### The band gaps of crystals of space group Imm2 from calculation

The following table reports calculated values of the band gaps for 8 crystals of space group Imm2, obtained at the PBE+SOC level in VASP. The geometries entering these calculations stem from an earlier relaxation with PBEsol. Unlike the other entries, the mean atomic mass is taken from the formula rather than from the calculations.

```
crystal,mean atomic mass (u),band gap (eV)
MgBe4Se4S,41,2.393
Be4CdSe4S,50,2.308
Be4HgSe4S,58,1.682
Be4PbSe4S,59,0.234
SiGe9,68,0.166
ZrHfW2Mo2,138,0.000
Ge9Pb,86,0.000
Ge9Sn,77,0.000
```

On the whole, the band gap and the mean atomic mass move in opposite directions: where the band gap is larger, the mean atomic mass is usually lower. The 4 crystals that contain sulfur have a mean band gap of 1.654 eV, compared with 0.042 eV for the remainder.